### Ionisation energy and band gap for a set of sheets that contain tin

For each of 9 sheets that contain tin, the table shows the ionisation energy and band gap. These figures were computed with rev-vdW-DF2, using Quantum ESPRESSO.

| crystal | form | ionisation energy (eV) | band gap (eV) |
|---|---|---|---|
| SnPbO2 | single layer | 4.844 | 2.433 |
| SnSb2Te4 | parallel, Te over Sb | 4.885 | 0.437 |
| PtSnP2Se6 | 2 layers | 5.559 | 0.812 |
| BaSnF4 | 2 layers | 5.777 | 3.514 |
| V2Sn3O8 | 2 layers | 5.810 | 2.137 |
| PtSnS4 | 3 layers | 6.175 | 0.853 |
| Hf4TiSnS12 | 2 layers | 6.547 | 0.456 |
| Hf2SnS6 | 2 layers | 6.690 | 0.901 |
| MoSnO5 | single layer | 8.427 | 2.475 |

Between the band gap and the ionisation energy, this table shows no clear connection. Among these crystals, MoSnO5 has the highest ionisation energy (8.427 eV) and SnPbO2 the lowest ionisation energy (4.844 eV). The band gap of SnPbO2 is 2.433 eV, close to the 2.475 eV of MoSnO5. The ionisation energy, however, is 4.844 eV for SnPbO2 and 8.427 eV for MoSnO5.